### Computed volume per atom, maximum atomic spin moment and formation energy for crystals of space group P6_3/mmc that contain oxygen

Calculations with PBE+U in VASP 6.6.1 gave the volume per atom, maximum atomic spin moment and formation energy of 10 crystals of space group P6_3/mmc that contain oxygen, which are listed in the table.

| crystal | volume per atom (Å³) | max. spin moment of an atom (μB) | formation energy (eV/atom) |
|---|---|---|---|
| Ba3MnRe2O9 | 14.3 | 4.6 | −2.592 |
| Mn2GaBiO5 | 14.2 | 4.6 | −1.929 |
| Ba3LuV2O9 | 14.1 | 0.5 | −3.132 |
| Mn4GaHgO7 | 13.7 | 4.6 | −1.703 |
| Ba3FeRu2O9 | 13.6 | 4.2 | −2.303 |
| MnTlBO3 | 12.9 | 4.6 | −2.004 |
| Zn2InFeO5 | 12.4 | 4.3 | −1.796 |
| GaInCo4O7 | 12.2 | 2.7 | −1.614 |
| AlInNi2O5 | 11.5 | 1.7 | −1.767 |
| LiNi2AgO4 | 11.3 | 1.5 | −1.070 |

The volume per atom was largest for Ba3MnRe2O9, with 14.3 Å³, and smallest for LiNi2AgO4, with 11.3 Å³. In general, the formation energy was lower where the volume per atom was larger.

Mn2GaBiO5 and Ba3FeRu2O9 went against this tendency. Mn2GaBiO5 had the larger volume per atom (14.2 Å³ against 13.6 Å³), yet its formation energy (−1.929 eV/atom) was higher than that of Ba3FeRu2O9 (−2.303 eV/atom). The volume per atom hardly differed between Mn2GaBiO5 (14.2 Å³) and Ba3LuV2O9 (14.1 Å³), while the formation energy did: −1.929 eV/atom against −3.132 eV/atom. The 3 crystals that contain indium had a mean volume per atom of 12.0 Å³. The others had a mean of 13.4 Å³.